This table gives 13 films with (100) faces with their electron affinity, ionisation energy and band gap, calculated in GPAW 26.7.0 with PBE0@PBE. The input structures are PBEsol relaxed structures.

| crystal | crystal structure | film | electron affinity (eV) | ionisation energy (eV) | band gap (eV) |
|---|---|---|---|---|---|
| SrCaO4(100) | I422 | 9.7 Å | 0.7 | 5.46 | 4.780 |
| AlBN2(100) | Pmn2_1 | 7.1 Å | 1.7 | 6.50 | 4.834 |
| ZrO2(100) | Pca2_1 | 7.9 Å | 2.7 | 8.92 | 6.240 |
| Li3PS4(100) | I-42m | 13.9 Å | 2.8 | 6.82 | 4.018 |
| Si3GeSn2(100) | I-4m2 | 6.2 Å, H-capped | 3.0 | 5.30 | 2.337 |
| GaAlN2(100) | P-4m2 | 4.7 Å | 3.3 | 6.63 | 3.340 |
| SiGeN2O(100) | P2_1 | 4.8 Å | 3.4 | 8.23 | 4.859 |
| Al2InAsP2(100) | Imm2 | 8.0 Å | 3.5 | 6.23 | 2.696 |
| Ga2O3(100) | C2/m | 6.0 Å | 4.1 | 8.79 | 4.738 |
| Pb4TeSe2S(100) | C2/m | 21.3 Å | 4.1 | 5.66 | 1.586 |
| TeSe5(100) | C2 | 21.0 Å | 4.6 | 6.06 | 1.454 |
| HfMoO5(100) | Pmn2_1 | 9.6 Å | 4.6 | 8.56 | 3.945 |
| SnSiO4(100) | Pmn2_1 | 4.4 Å | 6.5 | 8.55 | 2.078 |

Band gap tends to be smaller where electron affinity is larger. Compare Ga2O3(100) and Si3GeSn2(100). Ga2O3(100) has a larger electron affinity (4.1 eV vs 3.0 eV), but its band gap is larger: 4.738 eV vs 2.337 eV. SiGeN2O(100) is another exception: its electron affinity is larger than that of Li3PS4(100) (3.4 eV against 2.8 eV), yet its band gap is larger (4.859 eV against 4.018 eV). ZrO2(100) has the largest band gap at 6.240 eV. TeSe5(100) has the smallest band gap at 1.454 eV. The 6 crystals that contain oxygen have a mean band gap of 4.440 eV, the rest 2.895 eV.